Calculated Debye temperature, minimum optical phonon frequency, elastic constant C12 and elastic constant C44 for crystals of space group P-3m1

Here we look at 12 crystals of space group P-3m1. For each one, the table gives the Debye temperature, minimum optical phonon frequency, elastic constant C12 and elastic constant C44 as calculated with PET-OMAD-S using UPET 0.3.1.

\begin{tabular}{lrrrr}
\hline
crystal & elastic Debye temperature (K) & min. optical phonon at Γ (cm⁻¹) & C12 (GPa) & C44 (GPa) \\
\hline
Sn3TeSe2 & 208.20 & 28.4 & 22.47 & 43 \\
Sr2CaSe3 & 274.71 & 78.6 & 24.30 & 37 \\
SnPb2SeS2 & 209.01 & 40.1 & 29.70 & 46 \\
CaZn2As2 & 315.21 & 71.1 & 37.97 & 27 \\
ZnPb2Te3 & 133.56 & 15.9 & 41.63 & 21 \\
AlIn2As3 & 255.43 & 62.7 & 42.68 & 41 \\
CdPb2SeS2 & 199.60 & 48.6 & 45.97 & 32 \\
TaNbC2 & 570.29 & 130.1 & 117.30 & 155 \\
HfTi2N3 & 645.08 & 139.7 & 125.22 & 193 \\
Hf3CN2 & 505.54 & 102.9 & 134.05 & 194 \\
Zr2VN3 & 623.12 & 149.7 & 156.33 & 182 \\
HfTaN2 & 482.69 & 110.5 & 157.78 & 152 \\
\hline
\end{tabular}

As a general pattern, the minimum optical phonon frequency tends to be higher where the Debye temperature is higher. Some crystals may not follow it. Looking closely, Sn3TeSe2 and CdPb2SeS2 do not fit the pattern. The Debye temperature is 208.20 K for Sn3TeSe2 and 199.60 K for CdPb2SeS2, while the minimum optical phonon frequency is 28.4 cm⁻¹ for Sn3TeSe2 and 48.6 cm⁻¹ for CdPb2SeS2, so the minimum optical phonon frequency of Sn3TeSe2 is lower. A quick scan shows that the minimum optical phonon frequency ranges from 15.9 cm⁻¹ for ZnPb2Te3 up to 149.7 cm⁻¹ for Zr2VN3.